Using VASP, the Drude plasma energy and volume per atom were calculated at the PBE level for 8 crystals of space group Cmcm, and the values are summarised in the following table. Mean atomic masses were computed from the chemical formulae and do not depend on the calculations.

| crystal | Drude plasma energy (eV) | mean atomic mass (u) | volume per atom (Å³) |
|---|---|---|---|
| SrPd | 2.166 | 97 | 27.833 |
| ScGe | 3.816 | 59 | 19.339 |
| HfSi2 | 3.885 | 78 | 16.388 |
| CaGa | 4.067 | 55 | 26.217 |
| NiB | 4.795 | 35 | 8.094 |
| Li | 6.492 | 7 | 20.128 |
| MoB | 6.671 | 53 | 10.412 |
| Mg | 7.690 | 24 | 22.874 |

At 7.690 eV, the Drude plasma energy of Mg is the highest in the set. The lowest value, 2.166 eV, belongs to SrPd. A higher mean atomic mass is, on the whole, accompanied by a lower Drude plasma energy. HfSi2 and ScGe depart from this pattern: with 78 u against 59 u, HfSi2 has the higher mean atomic mass, yet its Drude plasma energy of 3.885 eV is higher than the 3.816 eV found for ScGe.